## Results for crystals of space group Cmmm, shear modulus, formation energy and minimum optical phonon frequency

For 9 crystals of space group Cmmm, shear modulus, formation energy and minimum optical phonon frequency were computed with PBEsol, using the unnamed plane-wave code, and are collected below.

```
crystal,shear modulus (GPa),formation energy (eV/atom),min. optical phonon at Γ (cm⁻¹)
LaWO4,50,-2.537,-68.08
Nb2CuRu,62,-0.049,105.94
Al3CoRu2,114,-0.624,117.06
TiAl5Ru6,110,-0.678,113.90
ScWO4,88,-2.694,114.97
BiVO4,54,-1.686,-415.09
VMoSi4,162,-0.560,196.68
YSc2F9,37,-3.999,-62.11
YWO4,72,-2.657,31.66
```

Set side by side, shear modulus and minimum optical phonon frequency mostly move in the same direction, a higher shear modulus going with a higher minimum optical phonon frequency. Compared with YSc2F9, BiVO4 has a higher shear modulus, 54 GPa against 37 GPa, and nevertheless a lower minimum optical phonon frequency, -415.09 cm⁻¹ against -62.11 cm⁻¹.

Where the table lists a negative phonon frequency, read it as imaginary. Such a mode means that this form of the structure is not stable.